## Computed density of states near the Fermi level, net spin moment per atom and degree of spin polarisation near the Fermi level in crystals that contain aluminium

For this exercise I calculated the density of states near the Fermi level, net spin moment per atom and degree of spin polarisation near the Fermi level of 7 crystals that contain aluminium with LAK, running VASP 6.6.1, and collected the results in the table below. The mean atomic mass in the table is not a result of the calculations. It follows from the formula alone.

| crystal | structure | DOS within 0.2 eV of the Fermi level (states/eV per atom) | mean atomic mass (u) | net moment per atom (μB) | degree of spin polarisation (%) |
|---|---|---|---|---|---|
| La2AlRuO6 | Fm-3m | 0.3 | 50.19 | 0.10 | 100 |
| NbAlCo2 | Heusler | 0.2 | 59.44 | 0.50 | 96 |
| AlCu2Mo | F-43m | 0.3 | 62.51 | 0.57 | 11 |
| AlCoNi | half-Heusler | 1.1 | 48.20 | 0.73 | 66 |
| AlCoPt | half-Heusler | 1.2 | 93.67 | 0.75 | 72 |
| AlCo | P6/mmm | 0.5 | 42.96 | 0.80 | 50 |
| NbMn2Al | Heusler | 0.6 | 57.44 | 1.39 | 2 |

- The degree of spin polarisation near the Fermi level ranges from 2 % for NbMn2Al up to 100 % for La2AlRuO6.
- Crystals with a higher degree of spin polarisation near the Fermi level mostly have a smaller net spin moment per atom.
- There are exceptions, such as AlCoPt and AlCu2Mo: AlCoPt has the higher degree of spin polarisation near the Fermi level (72 % against 11 %), yet its net spin moment per atom is larger (0.75 μB against 0.57 μB).
- Averaged over the 4 crystals that contain cobalt, the degree of spin polarisation near the Fermi level is 71 %, against 38 % for the rest.